For 14 crystals that contain oxygen, the table gives the mean nearest-neighbour distance, density and formation energy as we calculate them with MACE-MPA-0+D3(BJ), using MACE 0.3.16.

<table>
<tr><th>crystal</th><th>structure</th><th>mean nearest-neighbour distance (Å)</th><th>density (g/cm³)</th><th>formation energy (eV/atom)</th></tr>
<tr><td>HfO2</td><td>P4_2/nmc</td><td>2.063</td><td>10.569</td><td>-3.77</td></tr>
<tr><td>SrHf2PbO6</td><td>Pmm2</td><td>2.161</td><td>8.752</td><td>-3.20</td></tr>
<tr><td>ScTaO4</td><td>Cmmm</td><td>2.006</td><td>6.702</td><td>-3.37</td></tr>
<tr><td>HfTiGe2O8</td><td>P-1</td><td>1.922</td><td>6.609</td><td>-2.64</td></tr>
<tr><td>SiGe3Sn4O16</td><td>Pmm2</td><td>1.895</td><td>6.282</td><td>-1.97</td></tr>
<tr><td>TiTaAlO6</td><td>P4_2nm</td><td>1.931</td><td>6.231</td><td>-3.15</td></tr>
<tr><td>YScO3</td><td>C2/m</td><td>2.134</td><td>4.876</td><td>-3.70</td></tr>
<tr><td>KYZr2O6</td><td>Amm2</td><td>2.154</td><td>4.679</td><td>-3.29</td></tr>
<tr><td>SrMgTi2O6</td><td>Fm-3m</td><td>2.096</td><td>4.344</td><td>-3.04</td></tr>
<tr><td>Ba2SrSi6N2O12</td><td>P3</td><td>1.778</td><td>3.993</td><td>-2.91</td></tr>
<tr><td>GeO2</td><td>P4_12_12</td><td>1.762</td><td>3.885</td><td>-1.81</td></tr>
<tr><td>Al2O3</td><td>R-3</td><td>1.851</td><td>3.765</td><td>-3.19</td></tr>
<tr><td>ZrO2</td><td>P3_121</td><td>1.975</td><td>2.671</td><td>-3.13</td></tr>
<tr><td>TiSi2O6</td><td>C222</td><td>1.643</td><td>2.348</td><td>-3.01</td></tr>
</table>

HfO2 gives the lowest formation energy we find in this table, -3.77 eV/atom, while GeO2 gives the highest formation energy, -1.81 eV/atom. Crystals with a larger mean nearest-neighbour distance mostly have a lower formation energy. SrHf2PbO6 and HfO2 go against this tendency. The mean nearest-neighbour distance of SrHf2PbO6 is larger (2.161 Å against 2.063 Å), yet its formation energy is higher (-3.20 eV/atom against -3.77 eV/atom). Averaged over the 3 crystals that contain germanium, the formation energy is -2.14 eV/atom, against -3.25 eV/atom for the remaining crystals.